Computed Young's modulus and density of crystals that contain tellurium

This table collects Young's modulus and density for 9 crystals that contain tellurium, each calculated with PBE in Quantum ESPRESSO.

```json
[
  {"crystal": "Cd2TeSe", "structure": "R3m", "Young's modulus (GPa)": 37, "density (g/cm³)": 5.421},
  {"crystal": "ZnBeTeSe", "structure": "P3m1", "Young's modulus (GPa)": 82, "density (g/cm³)": 5.043},
  {"crystal": "ZnCd2TeSe2", "structure": "P3m1", "Young's modulus (GPa)": 46, "density (g/cm³)": 5.365},
  {"crystal": "ZnTe", "structure": "zinc blende", "Young's modulus (GPa)": 58, "density (g/cm³)": 5.439},
  {"crystal": "MgCd2Te2S", "structure": "Imm2", "Young's modulus (GPa)": 38, "density (g/cm³)": 4.684},
  {"crystal": "Zn4TeSe2S", "structure": "P3m1", "Young's modulus (GPa)": 67, "density (g/cm³)": 4.990},
  {"crystal": "Al2CdTe4", "structure": "spinel", "Young's modulus (GPa)": 49, "density (g/cm³)": 5.327},
  {"crystal": "Pb4Te3Se", "structure": "Pm-3m", "Young's modulus (GPa)": 61, "density (g/cm³)": 7.857},
  {"crystal": "Zn2Cd2TeSe3", "structure": "Pmm2", "Young's modulus (GPa)": 50, "density (g/cm³)": 5.328}
]
```

- The density and the Young's modulus of these crystals vary independently, as far as the table shows.
- The density barely separates Cd2TeSe (5.421 g/cm³) from ZnTe (5.439 g/cm³), whereas the Young's modulus does: 37 GPa against 58 GPa.
- The highest density in the table belongs to Pb4Te3Se, at 7.857 g/cm³, and the lowest to MgCd2Te2S, at 4.684 g/cm³.